The table below lists the volume per atom and formation energy I have calculated so far for 7 crystals of space group P6_3mc that contain phosphorus, using PET-MAD-S 1.6+D3(BJ) in UPET 0.3.1. Unlike the other columns, the mean atomic mass needs no calculation beyond the formula.

| crystal | volume per atom (Å³) | formation energy (eV/atom) | mean atomic mass (u) |
|---|---|---|---|
| Al3GaPN3 | 12.59 | -1.0697 | 28 |
| Al3GaP4 | 20.23 | -0.6602 | 34 |
| K5AuSbP | 34.91 | -0.5642 | 68 |
| K5AuAsP | 32.36 | -0.5590 | 62 |
| K5AuBiP | 35.57 | -0.5226 | 79 |
| Ga3As2P | 21.59 | -0.4465 | 65 |
| MoPBr | 19.35 | -0.3641 | 69 |

I see a general tendency for a higher mean atomic mass to go with a higher formation energy. The trend fails for K5AuSbP and K5AuAsP. K5AuSbP leads in mean atomic mass, 68 u to 62 u, and yet its formation energy of -0.5642 eV/atom is lower than the -0.5590 eV/atom of K5AuAsP. MoPBr comes out with the highest formation energy in the table, -0.3641 eV/atom, while the lowest formation energy, -1.0697 eV/atom, belongs to Al3GaPN3.